Calculated density and volume per atom for crystals that contain tantalum

Calculated values of density and volume per atom for 12 crystals that contain tantalum follow. Method: LAK, program: VASP 6.6.1. The column of mean atomic mass was taken from the formulas, not computed.

| crystal | structure | density (g/cm³) | volume per atom (Å³) | mean atomic mass (u) |
|---|---|---|---|---|
| Li5TaSe5 | C2/m | 4.176 | 22.07 | 55.50 |
| TaRuAs | half-Heusler | 11.000 | 17.96 | 118.98 |
| TaW3 | Fm-3m | 18.211 | 16.70 | 183.12 |
| TaRuSb | half-Heusler | 11.127 | 20.09 | 134.59 |
| Ta12AlAgPt2 | P2/m | 15.525 | 18.02 | 168.53 |
| LiTaO3 | R3c | 7.296 | 10.74 | 47.18 |
| TaVO4 | P2_1/c | 7.199 | 11.38 | 49.31 |
| TaNbSb2 | Imm2 | 9.763 | 22.00 | 129.34 |
| Ta3Ga | Cmmm | 14.083 | 18.06 | 153.14 |
| TiTaB4 | P6/mmm | 8.387 | 8.98 | 45.34 |
| TaW2Mo | P4/mmm | 15.815 | 16.92 | 161.15 |
| TaCu | CsCl type | 13.067 | 15.54 | 122.25 |

The density and the mean atomic mass tend to increase together across the table. The trend breaks for TiTaB4 and Li5TaSe5. Although the density of TiTaB4 is higher, at 8.387 g/cm³ against 4.176 g/cm³, its mean atomic mass of 45.34 u is lower than the 55.50 u of Li5TaSe5. Li5TaSe5 is less dense than TiTaB4 despite its heavier atoms, because each atom takes up more room: 22.07 Å³ compared with 8.98 Å³. With density equal to mean atomic mass over volume per atom, that fully accounts for the result. The density is highest for TaW3 at 18.211 g/cm³ and lowest for Li5TaSe5 at 4.176 g/cm³.